## Elastic constant C12, Fermi velocity and Young's modulus across crystals of space group F-43m

For 14 crystals of space group F-43m I calculated the elastic constant C12, Fermi velocity and Young's modulus with PBEsol, using VASP 6.6.1, and collected the results below.

```
crystal   C12 (GPa)  mean Fermi velocity (×10⁵ m/s)  Young's modulus (GPa)
MgCuPdSn        104                            11.1                     85
LiGaCdPt        105                            10.9                     69
LiGaInPt         98                            10.8                     73
Li2InAu          58                            10.6                     60
Li2AuSn          59                            10.6                     75
Li2AgPb          43                            10.2                     51
Li2AuGe          63                             9.9                     92
Li2InRh          73                             7.6                     74
Li2AlRu          77                             5.8                    107
LuYZnOs          93                             5.3                    117
Fe2CoGe         196                             3.8                    231
BeFeCoSi        167                             3.7                    378
TaIrWMo         261                             3.6                    246
MnCoOsSi        228                             2.0                    284
```

The Young's modulus runs from 51 GPa for Li2AgPb up to 378 GPa for BeFeCoSi. Young's modulus and Fermi velocity tend to move in opposite directions here. The crystals with a higher Young's modulus mostly show a lower Fermi velocity. Compare MgCuPdSn and Li2AgPb: MgCuPdSn has a Young's modulus of 85 GPa and Li2AgPb one of 51 GPa, so MgCuPdSn has the higher Young's modulus. Its Fermi velocity is higher, though: 11.1 ×10⁵ m/s for MgCuPdSn, 10.2 ×10⁵ m/s for Li2AgPb. 3 of the crystals contain cobalt. Their Young's modulus averages 298 GPa, while the others come to 95 GPa. Whether all of these crystals can be made is not something these calculations show. A few exist only on paper.